**Calculated band gaps of crystals that contain tellurium**

For this exercise we took 8 crystals that contain tellurium and calculated their band gaps with r2SCAN, using the unnamed code. The results are in the table. The structures used here came from an earlier relaxation with PBEsol. We did not calculate the mean atomic mass. It came straight from the formula of each crystal.

| crystal | structure | band gap (eV) | mean atomic mass (u) |
|---|---|---|---|
| ScRh6Te2C2 | Pm | 0.0 | 85.60 |
| LiInTe2 | P4/mmm | 0.0 | 94.24 |
| FeCoTe2 | Imm2 | 0.0 | 92.49 |
| Sn4Te2SeS | P2/m | 0.0 | 105.13 |
| Sn2Pb6TeSe5S2 | Pm | 0.3 | 129.20 |
| ScGe2SbTe5 | Cm | 0.4 | 105.55 |
| In2Te5 | I4/m | 1.0 | 123.95 |
| Zn3TeO6 | R3 | 1.9 | 41.97 |

We also compared the mean atomic mass with the band gap, but in this table the two showed no clear relation.